This memo reports maximum atomic spin moment and maximum gap near the Fermi level for 6 point defects in crystals that contain titanium. All values come from HSEsol calculations in the unnamed plane-wave code. The structures are relaxed with PBEsol first and then used as they are.

| crystal | crystal structure | defect | max. spin moment of an atom (μB) | max. gap near the Fermi level (eV) |
|---|---|---|---|---|
| HfTiO4 | Pc | Hf vacancy, cell of 23 atoms | 0.678 | 1.72 |
| TiO2 | I4_1/amd | Ti vacancy, cell of 29 atoms | 0.638 | 2.33 |
| SrTiO3 | I4/mcm | Ti vacancy, cell of 39 atoms | 0.469 | 1.90 |
| ZrTiPb2O6 | P4mm | Sb-doped, cell of 40 atoms | 0.455 | 2.61 |
| ZrHf2TiO8 | P-42m | Ta-doped, cell of 48 atoms | 0.360 | 4.05 |
| La2TiBiO6 | R3 | Zr-doped, cell of 40 atoms | 0.117 | 1.69 |

Ta-doped ZrHf2TiO8 tops the table in maximum gap near the Fermi level with 4.05 eV. Zr-doped La2TiBiO6 sits at the bottom with 1.69 eV. We see no clear trend linking the maximum gap near the Fermi level to the maximum atomic spin moment in these data.